This table covers 9 crystals that contain gallium. The mean nearest-neighbour distance and density of states near the Fermi level shown for each were computed with PBE, and the runs were done in the unnamed code.

```
crystal             mean nearest-neighbour distance (Å)  DOS within 0.2 eV of the Fermi level (states/eV per atom)
GaCuO2 (R3m)                                     1.9229                                                      0.378
GaCu3N (Pm-3m)                                   2.1577                                                      0.378
NbGa2 (P6_222)                                   2.7036                                                      0.712
GaSi (I-4m2)                                     2.6105                                                      0.437
La3Ga (Cu3Au type)                               3.4972                                                      1.355
GaB2Sb2As (P3m1)                                 2.2662                                                      0.168
LuGa5Co (P4/mmm)                                 2.6035                                                      0.299
ScGa5Co (P4/mmm)                                 2.5758                                                      0.306
ErGa5Co (P4/mmm)                                 2.6204                                                      0.842
```

Of all the crystals listed, La3Ga has the highest density of states near the Fermi level (1.355 states/eV per atom) and GaB2Sb2As the lowest (0.168 states/eV per atom). There is a tendency for the mean nearest-neighbour distance and the density of states near the Fermi level to rise together, so a larger mean nearest-neighbour distance usually comes with a higher density of states near the Fermi level. The trend does not hold for LuGa5Co and GaCuO2. With 2.6035 Å against 1.9229 Å, LuGa5Co has the larger mean nearest-neighbour distance, and still its density of states near the Fermi level, at 0.299 states/eV per atom, is lower than that of GaCuO2, at 0.378 states/eV per atom. The crystals ScGa5Co and ErGa5Co have nearly the same mean nearest-neighbour distance, 2.5758 Å and 2.6204 Å, but clearly different values of density of states near the Fermi level, 0.306 states/eV per atom and 0.842 states/eV per atom.